Calculated values (PBEsol, GPAW) of the maximum atomic spin moment and maximum shift of a host atom for 17 fluorine interstitials follow.

```
crystal    crystal structure                            defect  max. spin moment of an atom (μB)  max. shift of a host atom (Å)
ScAl2InO6                 R3  F interstitial, cell of 41 atoms                               0.1                           1.13
ScNb2InO8                 P2  F interstitial, cell of 25 atoms                               0.3                           1.04
Si3PbO8                   C2  F interstitial, cell of 25 atoms                               0.4                           0.87
GeO2                  P3_221  F interstitial, cell of 28 atoms                               0.4                           0.85
Si3GeO8                   C2  F interstitial, cell of 25 atoms                               0.4                           0.81
K2PtF6                 P-3m1  F interstitial, cell of 28 atoms                               0.3                           0.77
KAlF4                 P4/mbm  F interstitial, cell of 25 atoms                               0.5                           0.75
SiGeO4                  P2_1  F interstitial, cell of 25 atoms                               0.4                           0.59
K2GeF6                 P-3m1  F interstitial, cell of 28 atoms                               0.5                           0.58
Zr3Si3N8                  R3  F interstitial, cell of 29 atoms                               0.2                           0.52
GaF3                    R-3c  F interstitial, cell of 33 atoms                               0.5                           0.39
ZrHf2GeO8              I-42m  F interstitial, cell of 25 atoms                               0.1                           0.33
CsF                rock salt  F interstitial, cell of 33 atoms                               0.2                           0.29
Ge3N4                  I-43d  F interstitial, cell of 29 atoms                               0.0                           0.27
Rb4MoS4                P-43m  F interstitial, cell of 37 atoms                               1.1                           0.12
CaF2                fluorite  F interstitial, cell of 25 atoms                               0.3                           0.08
SrF2                fluorite  F interstitial, cell of 25 atoms                               0.3                           0.08
```

In this table, maximum shift of a host atom and maximum atomic spin moment show no clear relation. Averaged over the 7 crystals that contain oxygen, the maximum shift of a host atom is 0.80 Å. For the remaining crystals it is 0.39 Å.